# Point defects in crystals that contain phosphorus: computed change in volume per atom and distance to the site's neighbours

The change in volume per atom and distance to the site's neighbours given below were computed for 7 point defects in crystals that contain phosphorus at the MACE-MPA-0 level, with MACE used for all runs.

```
crystal       crystal structure                                                               defect  change in volume (%)  mean distance to neighbours (Å)
B3Sb2P                     P3m1    S-doped, +1% biaxial strain in the (0001) plane, cell of 24 atoms                  -2.5                            2.095
Ga3PN2                     P3m1                                           Si-doped, cell of 36 atoms                  -0.3                            1.811
AlB2AsP2                     Cm  Si-doped, +3% biaxial strain in the (10-10) plane, cell of 24 atoms                   0.1                            2.064
AlInP2                    P-4m2                                           Ga-doped, cell of 32 atoms                   0.2                            2.417
Al5GaSbAs3P2                 Cm                                                               20% Zn                   0.3                            2.516
ErP                   rock salt                                                             12.5% Ge                   1.4                            2.848
Al7Sb2P5                    R3m                                           Pb-doped, cell of 42 atoms                   2.1                            2.726
```

In terms of change in volume per atom, Pb-doped Al7Sb2P5 comes out on top with 2.1 %, and S-doped B3Sb2P at the bottom with -2.5 %. Where a crystal has a larger change in volume per atom than another, its distance to the site's neighbours is in most cases larger as well. Exceptions exist, such as Si-doped Ga3PN2 compared with S-doped B3Sb2P. The change in volume per atom of Si-doped Ga3PN2 (-0.3 %) is larger than that of S-doped B3Sb2P (-2.5 %), but its distance to the site's neighbours (1.811 Å) is smaller than 2.095 Å.